All values below are calculated results, not measurements: volume per atom and density of 9 crystals of three elements, obtained with PET-OMAD-S using UPET.

```
crystal   structure  volume per atom (Å³)  density (g/cm³)
WMo5N6         C2/m                  9.81            10.54
Mo3Si5C8       P3m1                 11.18             4.87
Zr3TiN4      I4/mmm                 11.24             6.97
NaTaO3         Pnma                 11.79             7.10
Ta2W2Mo3       C2/m                 16.01            15.07
Hf3W4Si5         Cm                 16.31            11.98
Ga2BP3       Cmc2_1                 16.71             4.03
ZrHfSe4          Pc                 22.29             7.27
SrPbCl4        R-3m                 27.58             4.38
```

I see no consistent connection between density and volume per atom in these data. Density is the mean atomic mass divided by the volume per atom. With mass in u and volume in Å³, multiply by 1.6605 to get g/cm³. The 3 crystals that contain tungsten have a mean density of 12.53 g/cm³, the rest a mean of 5.77 g/cm³.